**The band gaps of crystals that contain phosphorus from calculation**

Here we turn to 12 crystals that contain phosphorus. Their band gaps, as listed in the table, come from calculations with LDA performed in GPAW 26.7.0. Relaxation of the crystal structures had been carried out with r2SCAN before the present calculations. Only the mean atomic mass is independent of the calculations. It is obtained from the formula of each crystal.

```
crystal             band gap (eV)  mean atomic mass (u)
PNO (Cc)                    5.000                 20.33
AlPO4 (C222_1)              5.477                 20.33
MgCo6P4 (P-6m2)             0.000                 45.62
Ga2AsP (Pm)                 0.936                 61.34
Y2BeP2S (P-6m2)             0.872                 46.81
AlGa3In2P6 (Cm)             0.000                 54.30
In2BSb2P (I-4m2)            0.000                 85.82
Al7As6P (R3)                1.402                 47.81
Lu2BeP2S (P-6m2)            0.748                 75.49
CoWP (Pnma)                 0.000                 91.25
AlGaIn2SbP3 (Pmm2)          0.170                 67.63
AlP (zinc blende)           1.510                 28.98
```

Where the band gap is larger, the mean atomic mass is usually lower. The tendency is not without exceptions. Thus Ga2AsP has a larger band gap than MgCo6P4 (0.936 eV against 0.000 eV), yet its mean atomic mass is higher: 61.34 u compared with 45.62 u. A further exception is provided by Lu2BeP2S and AlGa3In2P6. Although Lu2BeP2S has the larger band gap (0.748 eV against 0.000 eV), its mean atomic mass is higher than that of AlGa3In2P6 (75.49 u against 54.30 u). The 3 crystals that contain indium have a mean band gap of 0.057 eV, compared with 1.772 eV for the rest.